The table below lists the mean nearest-neighbour distance and density of 10 crystals that contain carbon, as they were calculated with r2SCAN in VASP 6.6.1. The mean atomic mass listed in the table followed from the formula alone, not from the calculations.

| crystal | structure | mean nearest-neighbour distance (Å) | mean atomic mass (u) | density (g/cm³) |
|---|---|---|---|---|
| Zr4CN3 | P2/m | 2.303 | 52 | 7.056 |
| Hf3CN2 | P6_322 | 2.280 | 96 | 13.465 |
| ZrC | wurtzite | 2.243 | 52 | 5.552 |
| WMo2C3 | P-6m2 | 2.198 | 69 | 10.950 |
| WMo6C7 | P-6m2 | 2.196 | 60 | 9.630 |
| Ti2Nb2CN3 | I4/mmm | 2.150 | 42 | 6.740 |
| CrW2MoC4 | Pmm2 | 2.144 | 70 | 11.754 |
| Ti6CN5 | P2/m | 2.116 | 31 | 5.307 |
| Ta2MoCN2 | Pm | 2.072 | 83 | 12.127 |
| HfSi2C3 | Cmc2_1 | 1.928 | 45 | 6.355 |

In this table, knowing the mean nearest-neighbour distance of a crystal said little about its mean atomic mass. Although Ti2Nb2CN3 and CrW2MoC4 hardly differed in mean nearest-neighbour distance (2.150 Å against 2.144 Å), they differed clearly in mean atomic mass, which was 42 u for Ti2Nb2CN3 and 70 u for CrW2MoC4.